## Crystals of 5 elements compared by band gap, effective electron mass and effective hole mass

The table lists the band gap, effective electron mass and effective hole mass of 8 crystals of 5 elements, all calculated with LDA in GPAW. The calculations start from crystal structures that PBEsol has already relaxed.

| crystal | structure | band gap (eV) | electron mass (mₑ) | hole mass (mₑ) |
|---|---|---|---|---|
| Mg2Cd2HgSe4S | Pm | 0.32 | 0.06 | 0.16 |
| Al12BiSb4AsP6 | Cm | 0.42 | 0.15 | 0.22 |
| Al3Ga2InAs2P4 | Cm | 1.16 | 0.18 | 0.26 |
| YAl2Ga4InN8 | Pm | 1.53 | 0.20 | 0.87 |
| ZnBeGaCuS4 | I-4 | 1.86 | 0.21 | 0.51 |
| Ag2Bi2TeSCl4 | Amm2 | 1.29 | 0.32 | 0.94 |
| HfSiGeSnO8 | Pm | 1.91 | 0.33 | 1.72 |
| BaSrCd2As4O14 | P1 | 2.45 | 0.36 | 2.32 |

Of all entries, BaSrCd2As4O14 shows the largest effective electron mass (0.36 mₑ), while Mg2Cd2HgSe4S shows the smallest effective electron mass (0.06 mₑ). On the whole, the crystals with the larger effective electron mass also have the larger effective hole mass. Compare ZnBeGaCuS4 and YAl2Ga4InN8. The effective electron mass of ZnBeGaCuS4 is larger, 0.21 mₑ against 0.20 mₑ, but its effective hole mass is smaller: 0.51 mₑ against 0.87 mₑ.